## Crystals of space group R32 compared by band gaps

For 16 crystals of space group R32 we tabulate the band gaps. These are computed results, obtained with LDA using FLEUR MaX-R8.1. The crystal structures had been relaxed beforehand with a different method, PBE. We include the mean atomic mass for comparison, but it is derived from the formula rather than from the calculations.

| crystal | mean atomic mass (u) | band gap (eV) |
|---|---|---|
| Au5Bi | 199.0 | 0.000 |
| Zr3Mo3Bi2 | 122.4 | 0.000 |
| Zr3Te2S | 93.5 | 0.000 |
| Zr3TeS2 | 77.6 | 0.000 |
| SnPbO3 | 74.8 | 1.335 |
| SiPbO3 | 56.7 | 0.776 |
| BaAl2PbO6 | 49.4 | 0.000 |
| BaHfAl2O6 | 46.6 | 3.023 |
| GaInO3 | 46.5 | 1.288 |
| ZnSnO3 | 46.4 | 0.910 |
| ScInO3 | 41.6 | 2.640 |
| MgSnO3 | 38.2 | 2.031 |
| ScGaO3 | 32.5 | 3.544 |
| MgGeO3 | 29.0 | 2.648 |
| AlGaO3 | 28.9 | 3.666 |
| ScAlO3 | 24.0 | 4.242 |

Consider ScAlO3 4.242 eV, ScGaO3 3.544 eV, ScInO3 2.640 eV. Here a single element moves down its group, and with each step the band gap becomes smaller. As a general trend, a crystal with a higher mean atomic mass tends to have a smaller band gap.

Compare BaHfAl2O6 with MgSnO3. The mean atomic mass is 46.6 u for BaHfAl2O6 and 38.2 u for MgSnO3, so BaHfAl2O6 has the higher mean atomic mass, but its band gap is larger: 3.023 eV against 2.031 eV. Another counter-example is given by SnPbO3 and BaAl2PbO6. Although SnPbO3 has a higher mean atomic mass (74.8 u, against 49.4 u for BaAl2PbO6), its band gap of 1.335 eV is larger than the 0.000 eV found for BaAl2PbO6. The mean atomic mass hardly separates BaHfAl2O6 (46.6 u) from ZnSnO3 (46.4 u). The band gap, by contrast, does: 3.023 eV against 0.910 eV.